Calculated band gap and effective hole mass for crystals of three elements

We ran PBE+rVV10L calculations in VASP on 16 crystals of three elements, and what you see in the table are the resulting band gap and effective hole mass. Just so it's clear, the relaxation of the structures was done earlier, with PBEsol. The mean atomic mass is set by the formula alone, and the calculations don't enter into it.

```
crystal    structure  band gap (eV)  hole mass (mₑ)  mean atomic mass (u)
Pb2SeS          P3m1          1.102            0.24                131.36
Zr3HfS8         C2/c          0.859            0.33                 59.05
NbBiO4          Cmmm          1.274            0.34                 60.98
Si5SnC6         P3m1          0.646            0.61                 27.60
Sc4GaN5         R-3m          0.317            0.63                 31.96
ZrSiC2           R3m          0.984            0.78                 35.83
HfSi5C6         P3m1          1.024            0.81                 32.58
TiMn3O6           R3          0.392            1.11                 30.87
Al3Si6N11       P4bm          1.197            1.26                 20.18
Si3Ge3N8          Pm          3.273            1.30                 29.59
Li3PO4        I4/mmm          2.581            1.44                 14.47
PbSe2O5       P2_1/c          3.021            1.48                 55.64
PbS2O5        P2_1/c          3.663            1.56                 43.91
ZrGeO4          Pmma          2.408            2.20                 37.98
PbTe2O5       P2_1/c          2.660            2.27                 67.80
ScNbO4        Pmn2_1          2.642            2.32                 33.64
```

Among these crystals, ScNbO4 has the largest effective hole mass, 2.32 mₑ, while Pb2SeS has the smallest, 0.24 mₑ. Now compare effective hole mass with band gap: crystals with a larger effective hole mass mostly have a larger band gap too.

Not every crystal fits, though. TiMn3O6 has an effective hole mass of 1.11 mₑ against 0.24 mₑ for Pb2SeS, but its band gap, at 0.392 eV, is smaller than the 1.102 eV of Pb2SeS. Likewise for ZrGeO4 and Si3Ge3N8: ZrGeO4 comes with the larger effective hole mass (2.20 mₑ versus 1.30 mₑ), and still the band gap of ZrGeO4 is smaller than that of Si3Ge3N8, 2.408 eV as opposed to 3.273 eV. In the series PbS2O5 1.56 mₑ, PbSe2O5 1.48 mₑ, PbTe2O5 2.27 mₑ, one element is swapped for the next one down its group, but the effective hole mass doesn't follow a steady direction. For the effective hole mass, the 8 crystals that contain oxygen give a mean of 1.59 mₑ, and all the others a mean of 0.74 mₑ.